Minimum direct gaps of crystals of space group P2/m

The table lists the minimum direct gaps of 16 crystals of space group P2/m, calculated with PBE in GPAW. Before the calculations, each structure was relaxed using PBEsol. The mean atomic mass is not a calculated result. It follows directly from the formula.

| crystal | minimum direct gap (eV) | mean atomic mass (u) |
|---|---|---|
| Li7AgO4 | 2.608 | 18.37 |
| TiSi3O8 | 1.096 | 21.68 |
| ZrSi3O8 | 1.093 | 25.29 |
| YScAl2N4 | 0.705 | 30.48 |
| Li4LaNbN4 | 0.962 | 31.56 |
| ScAl2InN4 | 1.956 | 33.72 |
| Nb2O5 | 2.578 | 37.97 |
| Si3Ge | 0.500 | 39.22 |
| GaAlP2 | 0.735 | 39.66 |
| Y2AlGaN4 | 1.088 | 41.32 |
| YSc2InN4 | 0.808 | 43.71 |
| GaInCu2O4 | 0.581 | 46.95 |
| LuYF6 | 7.057 | 47.23 |
| FeRuS4 | 1.124 | 47.53 |
| LaLuF6 | 6.561 | 53.48 |
| AgAu7O4 | 0.758 | 129.22 |

No clear trend links the mean atomic mass to the minimum direct gap across these crystals.